# Bulk modulus, longitudinal speed of sound and Debye temperature in crystals that contain bismuth

The bulk modulus, longitudinal speed of sound and Debye temperature shown here were calculated for 14 crystals that contain bismuth with VASP at the PBEsol level.

| crystal | structure | bulk modulus (GPa) | longitudinal speed of sound (km/s) | elastic Debye temperature (K) |
|---|---|---|---|---|
| Al2BBiO6 | C2 | 91.7 | 5.42 | 426 |
| CsKBi2O6 | Fm-3m | 97.1 | 5.10 | 406 |
| ZrTiCo2Bi2 | P-4m2 | 135.1 | 4.64 | 312 |
| Ca3Ag3BiP2 | P-6 | 66.8 | 4.33 | 293 |
| Bi2O3 | P-3m1 | 126.5 | 4.13 | 253 |
| TaPb2BiO6 | C2/m | 128.7 | 4.14 | 247 |
| Al2GaBi2P | Imm2 | 52.0 | 3.92 | 241 |
| AlInBiP | P3m1 | 52.3 | 3.89 | 226 |
| NaBiSe2 | R-3m | 37.7 | 3.31 | 211 |
| BaMg2Bi2 | P-3m1 | 35.4 | 3.29 | 198 |
| BiSb3 | Fm-3m | 66.9 | 3.40 | 192 |
| GdBi | rock salt | 56.1 | 3.17 | 188 |
| CsMo2BiO8 | P-3m1 | 22.8 | 2.93 | 184 |
| Al2InBi3 | P3m1 | 40.3 | 3.16 | 174 |

At 5.42 km/s, the longitudinal speed of sound of Al2BBiO6 is the highest in the table. At 2.93 km/s, that of CsMo2BiO8 is the lowest. A higher longitudinal speed of sound tends to come with a higher Debye temperature. TaPb2BiO6 and Bi2O3 go against this. TaPb2BiO6 has the higher longitudinal speed of sound (4.14 km/s against 4.13 km/s), yet its Debye temperature, 247 K, is lower than that of Bi2O3, 253 K.